Calculated density of states near the Fermi level, degree of spin polarisation near the Fermi level and maximum atomic spin moment of crystals that contain manganese

The table lists the density of states near the Fermi level, degree of spin polarisation near the Fermi level and maximum atomic spin moment of 8 crystals that contain manganese, calculated with LAK in VASP 6.6.1. All structures were taken from prior relaxations with PBEsol. No calculation was needed for the mean atomic mass, which followed from the formula.

| crystal | structure | DOS within 0.2 eV of the Fermi level (states/eV per atom) | degree of spin polarisation (%) | mean atomic mass (u) | max. spin moment of an atom (μB) |
|---|---|---|---|---|---|
| MnWB8 | P2/m | 0.10 | 8.78 | 32.5 | 0.9 |
| MnFeB2 | P2_1/m | 0.39 | 3.26 | 33.1 | 2.4 |
| Mn2Co5Ni | P4/mmm | 0.77 | 62.00 | 57.9 | 3.3 |
| MnCoNi6 | P4/mmm | 0.78 | 63.00 | 58.3 | 3.7 |
| MnReS4 | P2/m | 0.27 | 26.68 | 61.6 | 1.3 |
| NdMn2Si2 | I4/mmm | 0.60 | 34.70 | 62.1 | 2.7 |
| VMnAs2 | P-3m1 | 0.58 | 8.01 | 63.9 | 3.3 |
| MnCoNi5Pd | Pmm2 | 0.74 | 62.41 | 64.2 | 3.6 |

Crystals with a higher density of states near the Fermi level mostly had a larger maximum atomic spin moment as well. An exception appeared between Mn2Co5Ni and MnCoNi5Pd. The density of states near the Fermi level was 0.77 states/eV per atom for Mn2Co5Ni and 0.74 states/eV per atom for MnCoNi5Pd, but the maximum atomic spin moment was 3.3 μB and 3.6 μB, so the maximum atomic spin moment of Mn2Co5Ni was smaller. The maximum atomic spin moment was largest for MnCoNi6, with 3.7 μB, and smallest for MnWB8, with 0.9 μB.